**Table of shear modulus, band gap and volume per atom for crystals that contain hafnium**

What follows is a table of shear modulus, band gap and volume per atom for 13 crystals that contain hafnium, computed with the unnamed code at the r2SCAN+D3(BJ) level. The column with the mean atomic mass is taken from the formula of each crystal rather than from the calculations.

| crystal | mean atomic mass (u) | shear modulus (GPa) | band gap (eV) | volume per atom (Å³) |
|---|---|---|---|---|
| Mg2HfSiO6 (R3) | 35.1 | 104 | 5.7 | 9.8 |
| HfGeO4 (Cmmm) | 52.5 | 124 | 2.3 | 10.9 |
| ZrHfTiGeO8 (P2) | 43.2 | 55 | 3.4 | 12.4 |
| BaSrHfTiO6 (Pmm2) | 54.7 | 100 | 3.0 | 13.3 |
| HfMoS4 (P-6m2) | 67.1 | 27 | 0.0 | 19.9 |
| HfPtS4 (C2/m) | 83.6 | 20 | 0.8 | 20.9 |
| ZrHf2PtS8 (P-1) | 75.0 | 25 | 0.9 | 21.6 |
| ZrHf2Se2S4 (C2/m) | 81.6 | 25 | 1.1 | 23.6 |
| Hf3Se5S (Cm) | 106.9 | 25 | 0.9 | 24.8 |
| ZrHf2Se5S (Cm) | 97.2 | 24 | 0.8 | 24.9 |
| ZrHf2TeSeS4 (Cm) | 87.0 | 22 | 0.9 | 25.0 |
| ZrHf2Te2S4 (C2/m) | 92.4 | 20 | 0.6 | 26.2 |
| CaHfBr6 (Pmma) | 87.2 | 12 | 1.5 | 27.2 |

Among the crystals listed, the highest shear modulus belongs to HfGeO4 (124 GPa) and the lowest shear modulus to CaHfBr6 (12 GPa). The volumes per atom and shear moduli in the table broadly move in opposite directions, so that a crystal with a larger volume per atom usually has a lower shear modulus. One departure from this trend is Hf3Se5S: its volume per atom of 24.8 Å³ is larger than that of HfPtS4 (20.9 Å³), yet its shear modulus, 25 GPa, is higher than the 20 GPa of HfPtS4. Averaged over the 4 crystals that contain oxygen, the shear modulus is 96 GPa. For the remaining crystals the mean is 22 GPa.